I ran LDA calculations in GPAW 26.7.0 for 10 films that contain gallium, and the table gives the mean nearest-neighbour distance and band gap that came out of them.

```
crystal,crystal structure,film,mean nearest-neighbour distance (Å),band gap (eV)
RbGaF4(100),I-4m2,11.1 Å,1.969,4.9
GaCu2BSe4(100),I-4,13.3 Å,2.151,0.3
Ga2S3(010),Cc,12.6 Å,2.246,1.9
GaAlAs2(11-20),R3m,8.0 Å,2.421,1.0
AlGaInAs3(11-20),P3m1,6.1 Å,2.457,0.3
Ga2GeTe(11-20),R3m,8.3 Å,2.487,0.5
MnGaSn(100),P4/nmm,8.1 Å,2.508,0.0
GaAuTe2(11-20),P3m1,4.4 Å,2.568,1.4
GaInSb2(11-20),R3m,6.6 Å,2.663,0.0
TiNbGa2(110),Pmmm,11.4 Å,2.714,0.0
```

As a tendency, the mean nearest-neighbour distance falls as the band gap rises in this table. The tendency does not hold for GaAuTe2(11-20) and GaCu2BSe4(100). The band gap of GaAuTe2(11-20) is 1.4 eV and that of GaCu2BSe4(100) is 0.3 eV, but the mean nearest-neighbour distance of GaAuTe2(11-20), 2.568 Å, is larger than the 2.151 Å of GaCu2BSe4(100).